## Elemental crystals, with computed density, mean nearest-neighbour distance and basal-plane Drude plasma energy

The table below lists the density, mean nearest-neighbour distance and basal-plane Drude plasma energy of 7 elemental crystals, as calculated with PBEsol in SIESTA.

```
crystal,density (g/cm³),mean nearest-neighbour distance (Å),basal-plane Drude plasma energy (eV)
Cd (hcp),9.015,2.9844,7.496
Li (R-3m),0.584,3.0302,6.506
Si (I4_1/amd),3.082,2.4946,10.612
Tc (hcp),11.510,2.6945,7.704
Sn (I4_1/amd),7.196,3.0375,9.446
Lu (hcp),10.604,3.3340,3.760
La (hcp),6.631,3.6630,5.188
```

On the whole, a higher basal-plane Drude plasma energy is accompanied by a smaller mean nearest-neighbour distance, though some exceptions occur. The trend does not hold for Sn and Cd: although Sn has the higher basal-plane Drude plasma energy of the two (9.446 eV against 7.496 eV), its mean nearest-neighbour distance of 3.0375 Å is larger than the 2.9844 Å of Cd. At one end of the range lies La, whose mean nearest-neighbour distance of 3.6630 Å is the largest in the table. At the other end lies Si, with 2.4946 Å.